**Point defects in crystals that contain hafnium: calculated change in volume per atom, maximum gap near the Fermi level and distance to the site's neighbours**

Using CP2K 2026.2 with optB88-vdW, we computed the change in volume per atom, maximum gap near the Fermi level and distance to the site's neighbours of 6 point defects in crystals that contain hafnium, and the table reports the results.

| crystal | crystal structure | defect | change in volume (%) | max. gap near the Fermi level (eV) | mean distance to neighbours (Å) |
|---|---|---|---|---|---|
| Ba2ZrHfO6 | P4/mmm | Ni-doped, cell of 40 atoms | −2.71 | 2.143 | 2.00 |
| HfS2 | CdI2 type | 5.56% N, +3% biaxial strain in the (0001) plane | −1.87 | 1.206 | 2.05 |
| HfTiGe2O8 | Pmm2 | 6.25% Cl | 3.15 | 1.314 | 2.51 |
| Hf2SeS3 | P3m1 | In-doped, cell of 24 atoms | 0.06 | 0.606 | 2.64 |
| ZrHf2S6 | P-3m1 | Se-doped, cell of 36 atoms | 0.69 | 0.827 | 2.68 |
| HfSe2 | CdI2 type | 5.56% In | 0.24 | 0.572 | 2.79 |

In general, the distance to the site's neighbours is smaller where the maximum gap near the Fermi level is larger, with some exceptions. Compared with HfS2 with 5.56% N, HfTiGe2O8 with 6.25% Cl has a larger maximum gap near the Fermi level (1.314 eV versus 1.206 eV) but a distance to the site's neighbours that is larger (2.51 Å versus 2.05 Å), contrary to the general tendency. Among these crystals, HfSe2 with 5.56% In has the largest distance to the site's neighbours, 2.79 Å, and Ni-doped Ba2ZrHfO6 the smallest, 2.00 Å.